For 13 point defects in crystals that contain sulfur, the change in volume per atom, distance to the site's neighbours and maximum gap near the Fermi level were calculated with r2SCAN, using VASP 6.6.1, and the results are collected in the following table.

```
crystal     crystal structure                      defect  change in volume (%)  mean distance to neighbours (Å)  max. gap near the Fermi level (eV)
Sr2SeS                 P4/mmm  Sb-doped, cell of 32 atoms                 1.756                             3.19                               1.897
KCrS2                    R-3m  Na-doped, cell of 28 atoms                -1.504                             3.03                               1.730
BaS                 rock salt                    6.25% La                -1.970                             3.00                               2.489
ZnHgS2                     P2                     8.33% I                 3.760                             2.95                               0.225
CdPb3S4                  Pmmm                    16.7% Sb                -1.368                             2.81                               0.230
Ag3SBr                     R3                      25% Se                -0.890                             2.76                               0.886
Mg2ZnCdS4                 R3m  Br-doped, cell of 32 atoms                 2.356                             2.74                               2.212
RhSbS                   P2_13                    12.5% Cl                 1.370                             2.59                               0.873
MgCdS2                   R-3m  Al-doped, cell of 28 atoms                -1.115                             2.52                               1.934
Mg3Zn5S8                   Pm  Cd-doped, cell of 32 atoms                 1.677                             2.52                               2.873
Zn2Cd3HgS6                 Cm  In-doped, cell of 36 atoms                 0.998                             2.49                               1.280
Cd3SeS2                Cmc2_1                    16.7% Al                -1.107                             2.35                               1.520
PtS                  P4_2/mmc   N-doped, cell of 32 atoms                -2.460                             2.13                               0.660
```

- The distance to the site's neighbours and the change in volume per atom show no discernible correlation here.
- With a distance to the site's neighbours of 2.76 Å, Ag3SBr with 25% Se closely matches Br-doped Mg2ZnCdS4 (2.74 Å), but the change in volume per atom of Ag3SBr with 25% Se, -0.890 %, is clearly distinct from the 2.356 % of Br-doped Mg2ZnCdS4.
- Of the crystals listed, Sb-doped Sr2SeS has the largest distance to the site's neighbours, at 3.19 Å, and N-doped PtS the smallest distance to the site's neighbours, at 2.13 Å.